# Single layers that contain iodine: electron affinity, mean nearest-neighbour distance, ionisation energy and minimum direct gap

For 12 single layers that contain iodine, the electron affinity, mean nearest-neighbour distance, ionisation energy and minimum direct gap were calculated with PBEsol using SIESTA. The results are collected in the following table.

```
crystal,electron affinity (eV),mean nearest-neighbour distance (Å),ionisation energy (eV),minimum direct gap (eV)
BiI3,3.93,3.09,6.50,2.7
BiSbI6,3.94,3.05,6.25,2.4
ScSbI6,3.89,2.90,6.10,2.2
SbAsI6,4.00,2.90,6.05,2.1
GeSnI2F2,4.72,2.69,6.15,2.0
LiAlI4,4.28,2.78,5.81,1.9
BiIO,5.01,2.70,6.46,1.9
NbS2I2,4.05,2.49,5.40,1.4
LaTe2I2,4.66,2.97,5.60,1.1
HfTe2I2,4.20,2.84,5.21,1.1
ZrTe2I2,4.28,2.85,5.23,1.0
YTe2I2,4.55,2.87,5.44,1.0
```

The data suggest that minimum direct gap and ionisation energy are linked, in the sense that a higher ionisation energy is mostly found together with a larger minimum direct gap. The trend does not hold for all pairs. The minimum direct gap of ScSbI6 is larger than that of BiIO (2.2 eV against 1.9 eV), but its ionisation energy is lower (6.10 eV against 6.46 eV).